This table covers 12 sulfur vacancies. For each, it gives the outward shift of the neighbours and gap between filled and empty levels, calculated with PBE in Quantum ESPRESSO 7.5.

```
crystal    crystal structure                                                                defect  mean outward shift of neighbours (Å)  gap between filled and empty levels (eV)
ZnS                    I-4m2  S vacancy, −1.2% biaxial strain in the (001) plane, cell of 31 atoms                                  −0.3                                      2.05
KS                     P-62m                             S vacancy (site 2 of 2), cell of 35 atoms                                  −0.2                                      1.61
MgCdS2                  R-3m                                           S vacancy, cell of 27 atoms                                  −0.2                                      1.43
WS2                        –                                    S vacancy, sheet, cell of 35 atoms                                   0.0                                      1.30
Zr2HfGeS8              P-42m                             S vacancy (3-fold site), cell of 23 atoms                                   0.1                                      0.91
SnS2                   Fd-3m                                           S vacancy, cell of 23 atoms                                   0.1                                      0.49
HfSn3S8                 R-3m                            S vacancy (next to 3 Sn), cell of 23 atoms                                   0.1                                      0.40
FeS2                    Pa-3                                           S vacancy, cell of 23 atoms                                   0.0                                      0.16
PbS                rock salt                                           S vacancy, cell of 31 atoms                                  −0.1                                      0.00
NaCrSeS                  R3m                                           S vacancy, cell of 27 atoms                                   0.2                                      0.00
ZrHf2S6                    –                     S vacancy (next to 3 Hf), sheet, cell of 26 atoms                                   0.3                                      0.00
ZrSeS                   Imma                                           S vacancy, cell of 23 atoms                                   0.3                                      0.00
```

In most cases, a larger gap between filled and empty levels goes with a smaller outward shift of the neighbours. The S vacancy in Zr2HfGeS8 and the S vacancy in PbS go against this trend. The gap between filled and empty levels of the S vacancy in Zr2HfGeS8 is larger (0.91 eV against 0.00 eV). Yet its outward shift of the neighbours is larger: 0.1 Å against −0.1 Å.